## Density, mean nearest-neighbour distance and bulk modulus for a set of crystals of three elements

The following table gathers 13 crystals of three elements, together with their density, mean nearest-neighbour distance and bulk modulus as calculated at the PBEsol level in the unnamed code. The column with the mean atomic mass is derived from the formula and does not come from the calculations.

| crystal | density (g/cm³) | mean nearest-neighbour distance (Å) | bulk modulus (GPa) | mean atomic mass (u) |
|---|---|---|---|---|
| SnPbTe2 (Pmm2) | 7.469 | 3.1512 | 43.14 | 145.28 |
| CdHg3Te4 (P-43m) | 7.384 | 2.8147 | 41.82 | 153.07 |
| AlInSe2 (P4/mmm) | 5.570 | 2.8101 | 64.91 | 74.94 |
| MgCd4Te5 (R3m) | 5.431 | 2.8030 | 40.21 | 111.19 |
| TiNbAl6 (P4/mmm) | 4.023 | 2.6983 | 122.25 | 37.83 |
| In4NiAu (P4/mmm) | 9.372 | 2.6910 | 84.90 | 119.16 |
| AlCuIr2 (P3m1) | 14.633 | 2.5789 | 239.81 | 118.74 |
| CoCuSn2 (P-3m1) | 8.650 | 2.5454 | 114.88 | 89.97 |
| NaCrS2 (R-3m) | 3.324 | 2.5055 | 65.11 | 34.78 |
| Mg4TeS3 (Cm) | 2.674 | 2.4893 | 49.50 | 40.12 |
| Pt4Si3Ge (Pm) | 12.779 | 2.4281 | 186.29 | 117.15 |
| HfTi4N4 (I4/m) | 7.313 | 2.0544 | 248.73 | 47.33 |
| Si7PbC8 (Pm) | 4.651 | 1.8970 | 201.52 | 31.24 |

- The mean nearest-neighbour distance ranges from 1.8970 Å for Si7PbC8 up to 3.1512 Å for SnPbTe2.
- There is a general tendency in the table for the mean nearest-neighbour distance to decrease as the bulk modulus increases.
- Contrary to this tendency, TiNbAl6 has a higher bulk modulus than Mg4TeS3 (122.25 GPa against 49.50 GPa), while its mean nearest-neighbour distance is larger (2.6983 Å against 2.4893 Å).